Computed maximum zone-centre phonon frequency without LO shift, band gap and lattice parameter a for a set of crystals of space group R3m that contain hydrogen

We calculated the maximum zone-centre phonon frequency without LO shift, band gap and lattice parameter a of 6 crystals of space group R3m that contain hydrogen with PBEsol as implemented in VASP, and the values are collected in the table. The values of mean atomic mass were taken from the formulas and were not part of the computed results.

| crystal | max. phonon at Γ, no LO shift (cm⁻¹) | band gap (eV) | mean atomic mass (u) | a (Å) |
|---|---|---|---|---|
| MnInH3 | 1289.2 | 0.00 | 34.6 | 4.7302 |
| BaAsH | 1867.4 | 0.48 | 71.1 | 4.9467 |
| SrAsH | 1868.8 | 0.44 | 54.5 | 4.7110 |
| SrPH | 2095.2 | 0.59 | 39.9 | 4.6004 |
| BaPH | 2096.7 | 0.62 | 56.4 | 4.8454 |
| LiHO | 3528.2 | 4.73 | 8.0 | 3.4040 |

The maximum zone-centre phonon frequency without LO shift ranged from 1289.2 cm⁻¹ for MnInH3 to 3528.2 cm⁻¹ for LiHO. When the crystals were compared pairwise, the one with the higher maximum zone-centre phonon frequency without LO shift usually also had the larger band gap. For SrAsH and BaAsH, the relation was reversed: SrAsH had the higher maximum zone-centre phonon frequency without LO shift (1868.8 cm⁻¹, compared with 1867.4 cm⁻¹), yet its band gap (0.44 eV) was smaller than that of BaAsH (0.48 eV).